**Formation energy and band gap of crystals that contain fluorine**

For 9 crystals that contain fluorine, we worked out the formation energy and band gap. The method was PBEsol, and the program was GPAW 26.7.0. The table shows the values. The mean atomic mass follows from the formula alone. It is not a result of the calculations.

| crystal | formation energy (eV/atom) | mean atomic mass (u) | band gap (eV) |
|---|---|---|---|
| Mg3CdF8 (Cmcm) | -3.16 | 28.11 | 5.08 |
| Mg3CdF8 (Amm2) | -3.15 | 28.11 | 4.76 |
| ZrNF (P-43m) | -2.53 | 41.41 | 2.50 |
| AgBiF4 (Pmn2_1) | -1.89 | 65.47 | 2.05 |
| CsMnF3 (cubic perovskite) | -2.46 | 48.97 | 1.69 |
| Ba4P2ClF (C2/m) | -1.82 | 83.21 | 0.97 |
| Mn3FeF8 (P2/m) | -2.09 | 31.05 | 0.19 |
| InCuF4 (R-3m) | -1.84 | 42.39 | 0.00 |
| Rb4FeAgF8 (C2/m) | -2.31 | 46.97 | 0.00 |

Of all the crystals, Ba4P2ClF has the highest formation energy (-1.82 eV/atom). Mg3CdF8 (Cmcm) has the lowest formation energy (-3.16 eV/atom). There is a trend in the table. Crystals with a higher mean atomic mass tend to have a higher formation energy. Compare CsMnF3 with Mn3FeF8. The mean atomic mass is higher for CsMnF3 (48.97 u) than for Mn3FeF8 (31.05 u). But the formation energy of CsMnF3 (-2.46 eV/atom) is lower than that of Mn3FeF8 (-2.09 eV/atom).